Crystals of space group R3m: calculated effective electron mass and transverse speed of sound

Listed below are the effective electron mass and transverse speed of sound of 9 crystals of space group R3m, as calculated using PBE and the CP2K 2026.2 code.

| crystal | electron mass (mₑ) | transverse speed of sound (km/s) |
|---|---|---|
| ScAlO3 | 1.649 | 5.0 |
| Al4AsP3 | 0.336 | 4.2 |
| AlInO3 | 0.256 | 3.9 |
| YZnGaO4 | 0.335 | 3.3 |
| Al4Sb3As | 0.091 | 2.8 |
| AlInCdO4 | 0.206 | 2.6 |
| Li3NbTe3S | 1.303 | 1.3 |
| CsRbICl | 0.389 | 1.3 |
| LiYTe2 | 2.382 | 0.9 |

- No clear relation between the transverse speed of sound and the effective electron mass is apparent in these data.
- Averaged over the 5 crystals that contain aluminium, the transverse speed of sound is 3.7 km/s, and over the others 1.7 km/s.
- Of all entries, ScAlO3 shows the highest transverse speed of sound, 5.0 km/s, and LiYTe2 the lowest, 0.9 km/s.

Some of the crystals considered here exist only on paper, and calculations of this type cannot show whether all of them can be made.